For 10 crystals of space group F-43m that contain silver, the shear modulus and formation energy given below were obtained from PET-OMat-S calculations performed with UPET.

| crystal | shear modulus (GPa) | formation energy (eV/atom) |
|---|---|---|
| ErYCdAg | 26 | −0.34 |
| MgScTlAg | 26 | −0.25 |
| Li2CdAg | 8 | −0.25 |
| CuAgPtSn | 14 | −0.12 |
| AlCu2Ag | 25 | −0.06 |
| MgZrTlAg | 21 | −0.04 |
| AlAgRhRu | 50 | −0.04 |
| AlFeNiAg | 24 | −0.01 |
| MgHfTlAg | 21 | 0.05 |
| MgTiTlAg | 24 | 0.06 |

The formation energy is highest for MgTiTlAg (0.06 eV/atom) and lowest for ErYCdAg (−0.34 eV/atom). A comparison of the shear modulus with the formation energy reveals no clear trend for the crystals listed. The series MgTiTlAg 0.06 eV/atom, MgZrTlAg −0.04 eV/atom, MgHfTlAg 0.05 eV/atom shows no monotonic trend in the formation energy down the group.